### Computed maximum atomic spin moment and degree of spin polarisation near the Fermi level across crystals of three elements

Calculations with PBEsol in SIESTA 5.4.2 give the maximum atomic spin moment and degree of spin polarisation near the Fermi level shown here. The set holds 7 crystals of three elements. Mean atomic mass needs no calculation. The formula alone gives it.

```
crystal    structure  mean atomic mass (u)  max. spin moment of an atom (μB)  degree of spin polarisation (%)
NaFeO2          R-3m                    28                             4.015                                8
TiV3O6            R3                    30                             1.543                               32
Fe3NiC         Pm-3m                    48                             1.816                               76
LaTiO3          P3m1                    47                             0.862                              100
Co3Pt3Mo2       Pmmm                   119                             0.594                               17
Fe3NiO         Pm-3m                    48                             2.361                               84
Fe3NiP         Pm-3m                    51                             2.209                               74
```

- LaTiO3 has the highest degree of spin polarisation near the Fermi level in the table, at 100 %. NaFeO2 has the lowest degree of spin polarisation near the Fermi level, at 8 %.
- Compare maximum atomic spin moment with degree of spin polarisation near the Fermi level. No clear pattern emerges in this table.
- Group the crystals by whether they contain nickel. There are 3 that do, with a mean degree of spin polarisation near the Fermi level of 78 %. The others have a mean of 39 %.